I ran PBEsol calculations in SIESTA for 6 crystals of space group Pmma, and the table collects their formation energy and net spin moment per atom.

| crystal | formation energy (eV/atom) | net moment per atom (μB) |
|---|---|---|
| BaSrRu2O6 | -1.9500 | 0.326 |
| FeNi2Pt | -0.1433 | 1.200 |
| FeCoNi2 | -0.0641 | 1.359 |
| CrFeTe2 | 0.1760 | 1.363 |
| Fe3Ni2Pt | -0.1122 | 1.612 |
| Mn3Ni2Pt | -0.0605 | 2.155 |

The largest net spin moment per atom in the table belongs to Mn3Ni2Pt (2.155 μB), the smallest to BaSrRu2O6 (0.326 μB). As a rule, the higher the formation energy, the larger the net spin moment per atom, although the trend is not strict. FeCoNi2 does not fit the trend. Compared with Fe3Ni2Pt, its formation energy is higher (-0.0641 eV/atom against -0.1122 eV/atom), while its net spin moment per atom is smaller (1.359 μB against 1.612 μB). The 3 crystals that contain platinum have a mean net spin moment per atom of 1.656 μB. The others average 1.016 μB.